The 16 crystals of space group Pmma in the table were treated with PBE in VASP, and their density and volume per atom are given as calculated. The mean atomic mass is independent of the calculations, being determined by the formula.

\begin{tabular}{lrrr}
\hline
crystal & density (g/cm³) & mean atomic mass (u) & volume per atom (Å³) \\
\hline
InP & 5.0 & 72.9 & 24.4 \\
FeCl & 3.7 & 45.6 & 20.3 \\
LiMo2 & 5.6 & 66.3 & 19.6 \\
KHf & 4.7 & 108.8 & 38.4 \\
Bi & 10.2 & 209.0 & 33.9 \\
PTe & 5.6 & 79.3 & 23.4 \\
ZrTa2N4 & 9.9 & 72.7 & 12.2 \\
NiGe & 8.2 & 65.7 & 13.3 \\
PtAs & 13.4 & 135.0 & 16.7 \\
SnPbO2 & 7.1 & 89.5 & 20.8 \\
Nb2PdSe4 & 7.1 & 86.9 & 20.4 \\
BAs & 2.3 & 42.9 & 30.8 \\
MgCd & 5.3 & 68.4 & 21.6 \\
BeTe & 5.8 & 68.3 & 19.5 \\
ScTa & 9.1 & 113.0 & 20.6 \\
TiPt & 12.9 & 121.5 & 15.7 \\
\hline
\end{tabular}

Crystals with a higher density tend to have a higher mean atomic mass as well. The trend does not hold for NiGe relative to KHf. The density is higher for NiGe (8.2 g/cm³) than for KHf (4.7 g/cm³), while the mean atomic mass is lower for NiGe (65.7 u) than for KHf (108.8 u). KHf is less dense than NiGe despite its heavier atoms, because those atoms take up more room, with a volume per atom of 38.4 Å³ against 13.3 Å³. Since density is mean atomic mass divided by volume per atom, this accounts for the difference. The density ranges from 2.3 g/cm³ for BAs to 13.4 g/cm³ for PtAs.

Densities from PBE are usually slightly too low, as its volumes are slightly larger than measured.